# Point defects in crystals that contain nitrogen: outward shift of the neighbours, density of states near the Fermi level and maximum shift of a host atom

Calculations with r2SCAN, run in VASP, supply the outward shift of the neighbours, density of states near the Fermi level and maximum shift of a host atom of the 15 point defects in crystals that contain nitrogen in the table.

```
crystal,crystal structure,defect,mean outward shift of neighbours (Å),DOS within 0.4 eV of the Fermi level (states/eV per atom),max. shift of a host atom (Å)
WMoN2,P6_3/mmc,"N vacancy, cell of 31 atoms",-0.039,0.363,0.049
TaWMo2N4,P2/m,"W-on-Mo antisite (site 1 of 2), cell of 32 atoms",-0.017,0.413,0.023
TaNbN,P31m,"N vacancy (site 1 of 2), cell of 26 atoms",0.006,0.477,0.022
ZrHf4N5,I4/m,"N vacancy (next to 5 Hf and 1 Zr), cell of 29 atoms",0.012,0.309,0.044
TaNb3N4,Cm,"N vacancy (next to 4 Nb and 2 Ta), cell of 23 atoms",0.017,0.249,0.022
Ta3Nb2CN4,P3m1,"N vacancy (site 4 of 4), cell of 39 atoms",0.022,0.250,0.025
YIn3N4,Pm-3m,"N vacancy (next to 4 In and 2 Y), cell of 31 atoms",0.027,0.146,0.055
Zr4N3,R3m,"N vacancy (site 3 of 3), cell of 27 atoms",0.035,0.477,0.073
ZrHfTiN3,P3m1,"Zr-on-Hf antisite, cell of 24 atoms",0.038,0.338,0.039
Zr2Hf3N5,R-3m,"N vacancy (site 1 of 3), cell of 29 atoms",0.042,0.293,0.051
ZrTi2N3,P-3m1,"N vacancy (next to 3 Ti and 3 Zr), cell of 23 atoms",0.042,0.413,0.072
ZrTiN2,Cmmm,"N vacancy (site 2 of 4), cell of 31 atoms",0.052,0.391,0.103
TiTaCN,R3m,"Ti vacancy, cell of 27 atoms",0.075,0.245,0.145
HfTi2N3,P-3m1,"Hf vacancy, cell of 23 atoms",0.081,0.336,0.107
B4AsN3,Pmm2,"N vacancy (site 1 of 2), cell of 31 atoms",0.164,0.111,0.281
```

The N vacancy in B4AsN3 has the largest outward shift of the neighbours in the table, 0.164 Å, and the N vacancy in WMoN2 the smallest, -0.039 Å. The outward shift of the neighbours and the maximum shift of a host atom mostly rise together in this table. One exception involves the N vacancy in TaNb3N4 and the N vacancy in WMoN2. Although the N vacancy in TaNb3N4 has the larger outward shift of the neighbours, with 0.017 Å against -0.039 Å, its maximum shift of a host atom of 0.022 Å is smaller than that of the N vacancy in WMoN2, 0.049 Å.